**Summary of density, mean nearest-neighbour distance and formation energy in crystals that contain zirconium**

This table covers 12 crystals that contain zirconium. Their density, mean nearest-neighbour distance and formation energy were calculated in VASP 6.6.1 at the PBEsol level. The mean atomic mass is not a calculated result but follows from the formula.

```
crystal             density (g/cm³)  mean nearest-neighbour distance (Å)  formation energy (eV/atom)  mean atomic mass (u)
Zr3N4 (R-3m)                   6.49                               2.1424                     −1.6858                  47.1
ZrHfNbGeO8 (I-4)               7.35                               1.9138                     −2.8780                  46.9
ZrVS8 (P422)                   3.67                               2.2106                     −0.7178                  39.9
Zr2TaSiC2 (P3m1)               8.21                               2.3322                     −0.8278                  69.3
Zr2HfTiSi4Ge4 (C2)             6.91                               2.6391                     −0.5904                  67.6
Zr4NbN5 (I4/mmm)               7.60                               2.2385                     −1.8130                  52.8
ZrNb4VN6 (P3m1)                7.98                               2.1647                     −1.3169                  49.8
ZrCuTeO6 (P4_2nm)              5.96                               1.9692                     −1.7372                  42.0
Zr7HfC2N6 (Pm)                 8.00                               2.2698                     −1.7351                  57.8
ZrHfMo2N4 (C2)                10.13                               2.1647                     −1.1869                  64.7
Zr2TiSiO8 (Cmm2)               4.94                               1.8943                     −3.1491                  32.2
BaEuZr2O6 (P4/mmm)             6.57                               2.2474                     −3.3427                  56.8
```

On the whole, entries whose mean atomic mass is higher also show a larger mean nearest-neighbour distance. Despite a mean atomic mass of 47.1 u, higher than the 39.9 u of ZrVS8, Zr3N4 has a mean nearest-neighbour distance of 2.1424 Å, which is smaller than the 2.2106 Å of ZrVS8. The largest mean nearest-neighbour distance in the table belongs to Zr2HfTiSi4Ge4 (2.6391 Å), the smallest to Zr2TiSiO8 (1.8943 Å).